### Calculated net spin moment per atom and density of crystals that contain titanium

For 14 crystals that contain titanium, the net spin moment per atom and density given below were calculated with PBE in VASP 6.6.1. Volumes from PBE tend to be slightly larger than measured ones, so the densities come out slightly too low.

| crystal | net moment per atom (μB) | density (g/cm³) |
|---|---|---|
| TiMnN (I-4m2) | 0.84 | 5.6 |
| La2TiFeO6 (Amm2) | 0.40 | 3.9 |
| TiNbCrN3 (Imm2) | 0.33 | 6.6 |
| TiNbCoSi2 (I-4m2) | 0.27 | 5.8 |
| TiAlAs2 (P-4m2) | 0.24 | 3.8 |
| Ti4Ga2FeCo5 (Amm2) | 0.17 | 7.3 |
| TiNbO4 (Imm2) | 0.11 | 3.1 |
| La2TiBiO6 (R3) | 0.10 | 6.4 |
| YTiAl2O6 (P4/mmm) | 0.10 | 4.8 |
| HfTi2VS8 (P2) | 0.08 | 3.8 |
| ZrHfTiNbO8 (P2) | 0.06 | 5.5 |
| Ti3Co3SiGe2 (P-6) | 0.06 | 6.7 |
| TiFe2RuO6 (R3) | 0.00 | 5.7 |
| Zr2TiZn (R-3m) | 0.00 | 6.3 |

Across the table, the density varies without evident dependence on the net spin moment per atom. Splitting the table into the 3 crystals that contain cobalt and the rest gives a mean density of 6.6 g/cm³ for the first group and 5.0 g/cm³ for the second.